Table of formation energy, volume per atom and lattice parameter c for crystals of space group P4/nmm that contain vanadium

Each of the 7 crystals of space group P4/nmm that contain vanadium in the table was calculated with MACE-MPA-0 in MACE, and the rows give the resulting formation energy, volume per atom and lattice parameter c.

| crystal | formation energy (eV/atom) | volume per atom (Å³) | c (Å) |
|---|---|---|---|
| VAu | −0.006 | 15.470 | 6.33 |
| NbV | 0.045 | 15.755 | 6.32 |
| TiVN | −1.207 | 11.007 | 7.17 |
| VMnP | −0.676 | 11.776 | 6.30 |
| TiVAs | −0.386 | 15.408 | 8.05 |
| VNiPt | 0.158 | 15.118 | 5.41 |
| VPdSi | −0.152 | 14.191 | 7.54 |

In most pairs of crystals, the one with the larger volume per atom also has the higher formation energy. The volume per atom of VAu is larger than that of VNiPt, 15.470 Å³ compared with 15.118 Å³, and still its formation energy is lower: −0.006 eV/atom for VAu, 0.158 eV/atom for VNiPt. The largest volume per atom in this set belongs to NbV (15.755 Å³) and the smallest to TiVN (11.007 Å³).